VASP 6.6.1 calculations with LDA give the lattice parameter a, maximum zone-centre phonon frequency without LO shift and minimum optical phonon frequency listed here for 13 crystals with the wurtzite structure.

| crystal | a (Å) | max. phonon at Γ, no LO shift (cm⁻¹) | min. optical phonon at Γ (cm⁻¹) |
|---|---|---|---|
| HgTe | 4.5572 | 142 | 17 |
| InSb | 4.5558 | 180 | 30 |
| HgSe | 4.3024 | 183 | 20 |
| InAs | 4.2580 | 216 | 38 |
| GaSb | 4.2684 | 228 | 37 |
| HgS | 4.1280 | 296 | 25 |
| MgS | 3.9891 | 349 | 84 |
| AlAs | 3.9826 | 363 | 68 |
| LiF | 3.0391 | 555 | 154 |
| InN | 3.5080 | 577 | 85 |
| GaN | 3.1556 | 698 | 140 |
| AlN | 3.0948 | 730 | 239 |
| BN | 2.5269 | 1133 | 475 |

Crystals with a higher maximum zone-centre phonon frequency without LO shift mostly have a smaller lattice parameter a. Compare GaN and LiF: the maximum zone-centre phonon frequency without LO shift is higher for GaN (698 cm⁻¹, against 555 cm⁻¹), but the lattice parameter a is larger (3.1556 Å, against 3.0391 Å).